Crystals that contain silicon, computed effective hole mass and minimum direct gap

The table below lists the effective hole mass and minimum direct gap of 17 crystals that contain silicon, calculated with rSCAN in VASP 6.6.1. The crystal structures were relaxed beforehand with PBEsol. Unlike the other columns, the mean atomic mass is not obtained from the calculations but from the composition.

```
crystal       structure  mean atomic mass (u)  hole mass (mₑ)  minimum direct gap (eV)
SiSn                R3m                    73            0.13                    0.704
Si5Sn             I-4m2                    43            0.19                    0.463
SiGe                R3m                    50            0.19                    1.082
Si7Ge              Amm2                    34            0.20                    0.853
SiTeO4             Cmmm                    37            0.50                    0.995
Si7GeC8             R3m                    23            0.60                    3.311
Si7SnC8             R3m                    26            0.61                    2.633
HfNiSi     half-Heusler                    88            0.63                    1.387
TiSi6C7             R3m                    21            0.78                    1.680
SiGe3O8            P2/m                    31            1.31                    2.795
Si2GeSnO8          Imm2                    31            1.36                    3.310
SiGe2SnO8            Pm                    35            1.38                    2.447
Si2GeSnO8          Cmm2                    31            1.41                    3.157
SiSn3O8            Immm                    43            1.44                    2.078
CaLiSiHO4          P2_1                    18            1.61                    5.926
Zr2HfSiO8          Pmmm                    43            2.50                    2.215
ScTaSi2O8         I-4m2                    34            2.51                    4.427
```

There is a general tendency for the effective hole mass to be larger in crystals whose minimum direct gap is larger. Si7GeC8 and SiSn3O8 run against this tendency. Si7GeC8 has the larger minimum direct gap of the two (3.311 eV against 2.078 eV), yet its effective hole mass is smaller (0.60 mₑ against 1.44 mₑ).